Calculated effective electron mass, band gap and effective hole mass for crystals with the spinel structure

Using VASP with r2SCAN, the effective electron mass, band gap and effective hole mass were calculated for 9 crystals with the spinel structure. The table shows the results. The crystal structures were relaxed beforehand with PBEsol, a different method from the one used for these values. Mean atomic masses come straight from the formula, not from the calculations.

| crystal | electron mass (mₑ) | mean atomic mass (u) | band gap (eV) | hole mass (mₑ) |
|---|---|---|---|---|
| Al2HgS4 | 0.157 | 54.68 | 1.78 | 0.3 |
| Mg2GeO4 | 0.345 | 26.46 | 4.05 | 1.0 |
| ZnAl2S4 | 0.394 | 35.37 | 2.91 | 0.6 |
| Al2CdS4 | 0.428 | 42.09 | 3.02 | 0.7 |
| MgSc2Se4 | 0.482 | 61.44 | 1.52 | 0.5 |
| MgSc2S4 | 0.559 | 34.64 | 2.00 | 0.6 |
| MgSc2O4 | 0.899 | 25.46 | 4.50 | 1.2 |
| MgCr2O4 | 1.030 | 27.47 | 2.09 | 2.7 |
| TiNi2O4 | 2.196 | 32.75 | 1.87 | 1.6 |

MgSc2O4 has the largest band gap in the table, 4.50 eV, and MgSc2Se4 the smallest, 1.52 eV. A higher mean atomic mass mostly goes with a smaller band gap in this table. Compare Al2CdS4 with TiNi2O4. The mean atomic mass of Al2CdS4 is higher (42.09 u against 32.75 u), while its band gap is larger (3.02 eV against 1.87 eV).